For 18 point defects in crystals that contain oxygen, the table reports maximum atomic spin moment and maximum gap near the Fermi level as obtained from calculations with revTPSS. These calculations were carried out in VASP 6.6.1. The geometries used here come from an earlier relaxation with PBE.

| crystal | crystal structure | defect | max. spin moment of an atom (μB) | max. gap near the Fermi level (eV) |
|---|---|---|---|---|
| TaNb2BiO10 | Amm2 | Hf-doped, cell of 28 atoms | 0.175 | 1.0 |
| Mg5Zn2O7 | C2/m | Mg vacancy (site 3 of 3), cell of 41 atoms | 0.184 | 3.0 |
| SiO2 | C2 | Ga-doped, cell of 24 atoms | 0.191 | 5.4 |
| MgZnCdO3 | P-3m1 | Mg vacancy, cell of 47 atoms | 0.197 | 0.4 |
| CuScO2 | R-3m | H interstitial, cell of 29 atoms | 0.197 | 0.9 |
| SrCaW2O8 | I-4 | V-doped, cell of 24 atoms | 0.199 | 3.4 |
| MgCd2O3 | P-3m1 | Cd vacancy, cell of 23 atoms | 0.248 | 0.6 |
| NaCuO2 | C2/m | 16.7% F | 0.296 | 1.6 |
| LaYO3 | Cm | La vacancy, +4.5% biaxial strain in the (10-10) plane, cell of 29 atoms | 0.422 | 3.9 |
| YTaO4 | P2/c | Y vacancy, cell of 23 atoms | 0.429 | 2.9 |
| MgZnO2 | P3m1 | 16.7% N, +2.4% biaxial strain in the (0001) plane | 0.462 | 0.9 |
| YNbO4 | C2/c | 12.5% N | 0.490 | 2.1 |
| Hf2GeO6 | C222 | 16.7% N | 0.541 | 2.8 |
| ZrO2 | P2_1/c | Zr vacancy, cell of 23 atoms | 0.730 | 2.9 |
| TaNbO5 | Pm | Mo-doped, cell of 28 atoms | 0.787 | 1.3 |
| ZrHf2MoO8 | Amm2 | O vacancy (site 4 of 6), cell of 23 atoms | 2.549 | 1.4 |
| Mn2In2O7 | Fd-3m | Mn vacancy, cell of 43 atoms | 2.885 | 0.6 |
| TiMnO3 | R-3 | Mn vacancy, cell of 39 atoms | 4.317 | 1.0 |

Knowing the maximum gap near the Fermi level of a crystal in this table says little about its maximum atomic spin moment. The maximum atomic spin moment ranges from 0.175 μB for Hf-doped TaNb2BiO10 to 4.317 μB for the Mn vacancy in TiMnO3.